## Summary of density, band gap, elastic constant C11 and volume per atom for crystals of space group Fm-3m

For 8 crystals of space group Fm-3m, the density, band gap, elastic constant C11 and volume per atom were calculated with PBE, using Quantum ESPRESSO. The results are given in the table below.

| crystal | density (g/cm³) | band gap (eV) | C11 (GPa) | volume per atom (Å³) |
|---|---|---|---|---|
| Rb2WI6 | 4.84 | 0.000 | 12.35 | 42.6 |
| Rb2WCl6 | 3.55 | 0.000 | 16.21 | 29.5 |
| Rb2WBr6 | 4.49 | 0.000 | 14.47 | 34.3 |
| Sr6BiSbN2 | 5.14 | 0.296 | 94.04 | 28.6 |
| K2ReBr6 | 4.09 | 1.050 | 16.31 | 33.5 |
| K2ReCl6 | 3.11 | 1.050 | 18.97 | 28.3 |
| HfTiPb2O6 | 9.13 | 2.479 | 294.13 | 13.4 |
| RbKCd2F6 | 4.27 | 3.057 | 102.51 | 18.0 |

The highest elastic constant C11 in the table belongs to HfTiPb2O6 (294.13 GPa), and the lowest belongs to Rb2WI6 (12.35 GPa). The elastic constant C11 and the volume per atom mostly move in opposite directions. A crystal with a higher elastic constant C11 usually has a smaller volume per atom. One exception: Sr6BiSbN2 has a higher elastic constant C11 than K2ReCl6 (94.04 GPa against 18.97 GPa), while the volume per atom of Sr6BiSbN2 is larger (28.6 Å³ against 28.3 Å³). For Rb2WCl6 16.21 GPa, Rb2WBr6 14.47 GPa, Rb2WI6 12.35 GPa, where a single element moves down its group, the elastic constant C11 goes down at each step. Of the crystals in the table, 3 contain tungsten. Their mean elastic constant C11 is 14.34 GPa, while the remaining crystals average 105.19 GPa. With PBE, calculated band gaps tend to come out smaller than the measured values.